**Tin-doped crystals: substitution energy and distance to the site's neighbours**

This table lists substitution energy and distance to the site's neighbours for 11 tin-doped crystals. All values were calculated with PBE in VASP 6.6.1.

```
crystal    crystal structure                                                               defect  substitution energy (eV)  mean distance to neighbours (Å)
InAgO2              P6_3/mmc                                           Sn-doped, cell of 32 atoms                     -0.02                            2.144
In3Pd2                 P-3m1                                           Sn-doped, cell of 30 atoms                      0.08                            3.069
Si7Ge3                    C2                                           Sn-doped, cell of 30 atoms                      0.46                            2.569
SrAuAs                  Cmcm  Sn-doped, +3% biaxial strain in the (10-10) plane, cell of 24 atoms                      0.67                            2.703
K2NaInP2                C2/c                                           Sn-doped, cell of 24 atoms                      0.75                            2.707
AlIn2As2P               P3m1                                           Sn-doped, cell of 24 atoms                      0.96                            2.635
Ag3AsO4                P-43n                                           Sn-doped, cell of 32 atoms                      0.98                            1.994
ScAl2InN4                I-4                                           Sn-doped, cell of 32 atoms                      1.37                            2.198
Ga2InAs3                P3m1                                           Sn-doped, cell of 36 atoms                      1.52                            2.727
GaP                      R3m  Sn-doped, +1.6% biaxial strain in the (111) plane, cell of 32 atoms                      1.74                            2.578
ScAl3N4                 Pmm2                                           Sn-doped, cell of 32 atoms                      4.51                            2.087
```

The substitution energy ranges from -0.02 eV for Sn-doped InAgO2 to 4.51 eV for Sn-doped ScAl3N4. Sorting by substitution energy gives no clear order in distance to the site's neighbours. Only neutral defects are included. The reservoir for exchanged atoms is the pure elements.